# Crystals of space group I422 that contain copper compared by lattice parameter a, density and formation energy

Here we turn to 6 crystals of space group I422 that contain copper. Their lattice parameter a, density and formation energy, as calculated with PET-MAD-S 1.6 in UPET, are listed in the table that follows. The mean atomic mass in the table is not a result of the calculations but follows directly from the formula.

<table>
<tr><th>crystal</th><th>mean atomic mass (u)</th><th>a (Å)</th><th>density (g/cm³)</th><th>formation energy (eV/atom)</th></tr>
<tr><td>In4CuAu</td><td>120.0</td><td>6.82</td><td>9.52</td><td>-0.09</td></tr>
<tr><td>In4CuAg</td><td>105.1</td><td>6.80</td><td>8.32</td><td>-0.01</td></tr>
<tr><td>Al4CuPt</td><td>61.1</td><td>6.08</td><td>6.62</td><td>-0.47</td></tr>
<tr><td>Al4CuIr</td><td>60.6</td><td>6.02</td><td>6.65</td><td>-0.46</td></tr>
<tr><td>Al4CuRh</td><td>45.7</td><td>5.98</td><td>5.04</td><td>-0.43</td></tr>
<tr><td>ZnAl4Cu</td><td>39.5</td><td>6.08</td><td>4.38</td><td>-0.05</td></tr>
</table>

Of the crystals in the table, In4CuAu has the largest lattice parameter a, 6.82 Å, and Al4CuRh the smallest, 5.98 Å. We can see a general tendency here: where the lattice parameter a is larger, the mean atomic mass is mostly higher as well. The tendency does not hold for ZnAl4Cu and Al4CuIr. With a larger lattice parameter a (6.08 Å against 6.02 Å), ZnAl4Cu still has a lower mean atomic mass (39.5 u against 60.6 u).